Calculated volume per atom, density and band gap for crystals that contain sulfur

Below are 8 crystals that contain sulfur. For each, the table gives volume per atom, density and band gap as calculated with PBE in the unnamed code.

| crystal | volume per atom (Å³) | density (g/cm³) | band gap (eV) |
|---|---|---|---|
| BeS (P4_2/mbc) | 26.24 | 1.299 | 3.6 |
| BeS (P4_322) | 14.66 | 2.326 | 2.0 |
| CaMg3S4 (I4/mmm) | 19.36 | 2.586 | 2.4 |
| NaYS2 (R-3m) | 22.97 | 3.181 | 2.3 |
| ScSbS3 (P-6m2) | 23.29 | 3.749 | 0.6 |
| Sc2Ga4S (P-3m1) | 19.82 | 4.799 | 0.0 |
| Hf3S5 (Cmcm) | 22.37 | 6.456 | 0.0 |
| Ag3WS4 (Pm-3m) | 17.68 | 7.463 | 0.0 |

The band gap mostly runs against the density. A higher density tends to mean a smaller band gap. Compare CaMg3S4 with BeS (P4_322). CaMg3S4 has the higher density (2.586 g/cm³ against 2.326 g/cm³), but its band gap is larger (2.4 eV against 2.0 eV). PBE usually gives band gaps below the measured values. Densities from PBE are usually slightly low, because its volumes are slightly large.